The table collects calculated band gaps for 13 crystals of space group P-3m1 that contain oxygen. The method was HSE06@PBE, and the program GPAW. Before these calculations, the structures were relaxed with PBEsol. The mean atomic mass follows from the formula of each crystal and is not among the calculated results.

<table>
<tr><th>crystal</th><th>band gap (eV)</th><th>mean atomic mass (u)</th></tr>
<tr><td>Sr3TeO2</td><td>1.13</td><td>70.41</td></tr>
<tr><td>Sr3SeO2</td><td>2.63</td><td>62.30</td></tr>
<tr><td>BaSr2Sn3O9</td><td>2.96</td><td>54.18</td></tr>
<tr><td>Sr3SO2</td><td>3.41</td><td>54.49</td></tr>
<tr><td>YGa2InO6</td><td>3.48</td><td>43.92</td></tr>
<tr><td>W2TeO9</td><td>3.51</td><td>53.27</td></tr>
<tr><td>Mg2ZnO3</td><td>4.97</td><td>27.00</td></tr>
<tr><td>Ba5Ta2Nb2O15</td><td>5.00</td><td>61.43</td></tr>
<tr><td>Zr2HfO6</td><td>5.47</td><td>50.77</td></tr>
<tr><td>ZrSiO4</td><td>5.54</td><td>30.55</td></tr>
<tr><td>RbNaSeO4</td><td>5.58</td><td>35.92</td></tr>
<tr><td>Mg3ZnSi2O8</td><td>6.00</td><td>23.03</td></tr>
<tr><td>Rb2BaMgP2O8</td><td>7.12</td><td>37.32</td></tr>
</table>

The band gap ranges from 1.13 eV for Sr3TeO2 to 7.12 eV for Rb2BaMgP2O8. On the whole, the mean atomic mass is lower where the band gap is larger, though the tendency is not without exceptions. Not every pair fits, however. For Ba5Ta2Nb2O15 and YGa2InO6 the band gap is 5.00 eV and 3.48 eV, and the mean atomic mass is 61.43 u and 43.92 u, so the larger band gap here goes with the higher mean atomic mass. Rb2BaMgP2O8 and Mg2ZnO3 also run against the tendency. Although the band gap of Rb2BaMgP2O8 is larger (7.12 eV, compared with 4.97 eV for Mg2ZnO3), its mean atomic mass is higher, at 37.32 u as opposed to 27.00 u. With a band gap of 5.47 eV, Zr2HfO6 is very close to ZrSiO4, at 5.54 eV. The mean atomic mass is another matter: 50.77 u for Zr2HfO6, 30.55 u for ZrSiO4. Along Sr3SO2 3.41 eV, Sr3SeO2 2.63 eV, Sr3TeO2 1.13 eV, where one element moves down its group while the rest stay the same, the band gap decreases step by step.